### Calculated minimum optical phonon frequency, formation energy and basal-plane lattice thermal conductivity at 300 K for crystals that contain gallium

The table below gives the minimum optical phonon frequency, formation energy and basal-plane lattice thermal conductivity at 300 K of 9 crystals that contain gallium, calculated with PBEsol in the unnamed plane-wave code.

```
crystal,structure,min. optical phonon at Γ (cm⁻¹),formation energy (eV/atom),basal-plane lattice thermal conductivity at 300 K (W/(m K))
Ga2O3,P6_3/mmc,91.4,-1.8649,6
AlGa2InSb4,P3m1,29.7,-0.0799,13
Ga3In2As5,I-4m2,45.2,-0.2464,17
GaSb,R-3m,36.7,-0.0485,17
AlGa2InAs4,P3m1,39.2,-0.2858,19
Ga6SbAs3P2,P3m1,34.5,-0.2665,21
AlGa3Sb4,P3m1,34.9,-0.1082,25
GaAlP2,I-42d,109.2,-0.4913,40
AlGa2InP4,P3m1,50.9,-0.3705,40
```

In the series AlGa2InP4 40 W/(m K), AlGa2InAs4 19 W/(m K), AlGa2InSb4 13 W/(m K), only one element changes, moving down its group, and the basal-plane lattice thermal conductivity at 300 K falls at each step. There is no clear connection between the basal-plane lattice thermal conductivity at 300 K and the minimum optical phonon frequency of these crystals. The 3 crystals that contain phosphorus have a mean basal-plane lattice thermal conductivity at 300 K of 34 W/(m K), while the others have a mean of 16 W/(m K).